# Computed maximum shift of a host atom, outward shift of the neighbours and defect formation energy for a set of point defects in crystals that contain lithium

Listed below are 11 point defects in crystals that contain lithium together with their maximum shift of a host atom, outward shift of the neighbours and defect formation energy. Each value comes from a calculation with SevenNet-l3i5 in SevenNet 0.13.0.

| crystal | crystal structure | defect | max. shift of a host atom (Å) | mean outward shift of neighbours (Å) | defect formation energy (eV) |
|---|---|---|---|---|---|
| Li2CuS2 | P-4m2 | S vacancy, −1.5% biaxial strain in the (001) plane, cell of 29 atoms | 0.61 | 0.4 | 0.315 |
| Li2TiF6 | P4_2/mnm | F vacancy (site 1 of 2), cell of 35 atoms | 0.35 | 0.3 | 4.340 |
| NaLiTa2O6 | R3 | Ta vacancy (site 1 of 2), cell of 39 atoms | 0.53 | 0.2 | 17.372 |
| Na5LiF6 | P-3m1 | Na vacancy (site 3 of 3), cell of 35 atoms | 0.39 | 0.2 | 5.222 |
| LiCl | Immm | Cl vacancy, +1.6% biaxial strain in the (110) plane, cell of 31 atoms | 0.16 | 0.2 | 2.901 |
| LiTi2O4 | spinel | Li vacancy, cell of 27 atoms | 0.06 | 0.1 | 2.313 |
| Li | hcp | Li vacancy, cell of 47 atoms | 0.09 | 0.0 | 0.519 |
| Li2Fe2AsP | Cmm2 | Fe-on-Li antisite (next to 1 As, 4 Fe and 4 P), +1% biaxial strain in the (110) plane, cell of 24 atoms | 0.15 | 0.0 | 0.948 |
| NaLiAl2O4 | C2/m | O vacancy (6-fold site), cell of 31 atoms | 0.13 | 0.0 | 7.354 |
| Li3Ag | Fm-3m | Ag-on-Li antisite (next to 8 Li), cell of 32 atoms | 0.07 | -0.1 | 0.408 |
| LiSiBO4 | I-4 | B-on-Si antisite, cell of 35 atoms | 0.15 | -0.1 | 3.470 |

In most cases, a larger outward shift of the neighbours goes together with a larger maximum shift of a host atom. One exception: the Li vacancy in LiTi2O4 has a larger outward shift of the neighbours than the B-on-Si antisite in LiSiBO4 (0.1 Å against -0.1 Å), while the maximum shift of a host atom of the Li vacancy in LiTi2O4 is smaller (0.06 Å against 0.15 Å). The maximum shift of a host atom ranges from 0.06 Å for the Li vacancy in LiTi2O4 to 0.61 Å for the S vacancy in Li2CuS2.

Each defect is neutral, and the pure elements serve as the source and sink for the atoms exchanged.